Crystals of space group C2/m: volume per atom and lattice parameter c

For 9 crystals of space group C2/m we calculated the volume per atom and lattice parameter c with LDA+U, using VASP, and collected the results in the table below. No calculation went into the mean atomic mass. It is derived from the formula of each crystal.

| crystal | volume per atom (Å³) | c (Å) | mean atomic mass (u) |
|---|---|---|---|
| AlGa2Cu3S6 | 18.2 | 7.0665 | 46 |
| Al2GaCu3S6 | 18.0 | 7.0535 | 42 |
| Sc2Ti2Se7 | 26.0 | 6.5423 | 67 |
| Sc2Ti2S7 | 22.8 | 6.2705 | 37 |
| LaAlAu2O4 | 14.3 | 5.9607 | 78 |
| LaAlAg2O4 | 14.3 | 5.8929 | 56 |
| LaAlCu2O4 | 13.2 | 5.8855 | 45 |
| Li2LaAlO4 | 12.2 | 5.7922 | 30 |
| Sc2Ti2O7 | 12.9 | 5.1801 | 27 |

Across the table, a larger volume per atom tends to go with a larger lattice parameter c. Compare Sc2Ti2Se7 with AlGa2Cu3S6. Although Sc2Ti2Se7 has the larger volume per atom (26.0 Å³, against 18.2 Å³), its lattice parameter c of 6.5423 Å is smaller than the 7.0665 Å of AlGa2Cu3S6. Sc2Ti2S7 and Al2GaCu3S6 also go against the tendency. The volume per atom of Sc2Ti2S7 is 22.8 Å³ and that of Al2GaCu3S6 is 18.0 Å³, while their lattice parameters c are 6.2705 Å and 7.0535 Å, so the lattice parameter c of Sc2Ti2S7 is smaller.